# Lattice thermal conductivity at 300 K, density and minimum optical phonon frequency of crystals of two elements

This update covers 8 crystals of two elements, with the lattice thermal conductivity at 300 K, density and minimum optical phonon frequency of each calculated with PBEsol in the unnamed code.

```
crystal  structure  lattice thermal conductivity at 300 K (W/(m K))  density (g/cm³)  min. optical phonon at Γ (cm⁻¹)
GaAs      wurtzite                                             31.9             5.30                            54.23
Al2Se3      I4_1md                                              2.1             3.55                            47.21
SiGe5         Imm2                                             38.8             4.86                            76.00
Nb2O5         Pmmn                                              9.0             4.54                            37.41
ZrS2         Fd-3m                                              4.9             3.78                            60.04
Ge11Sn3        R3m                                             17.4             5.41                            29.52
GaAs          Pa-3                                             11.8             5.78                            60.75
V2O5          Pmmn                                              5.3             3.39                            63.02
```

Where the density is higher, the lattice thermal conductivity at 300 K is usually higher too. GaAs (Pa-3) and SiGe5 go against this. The density of GaAs (Pa-3) is higher (5.78 g/cm³ versus 4.86 g/cm³), but its lattice thermal conductivity at 300 K, 11.8 W/(m K), is lower than the 38.8 W/(m K) of SiGe5.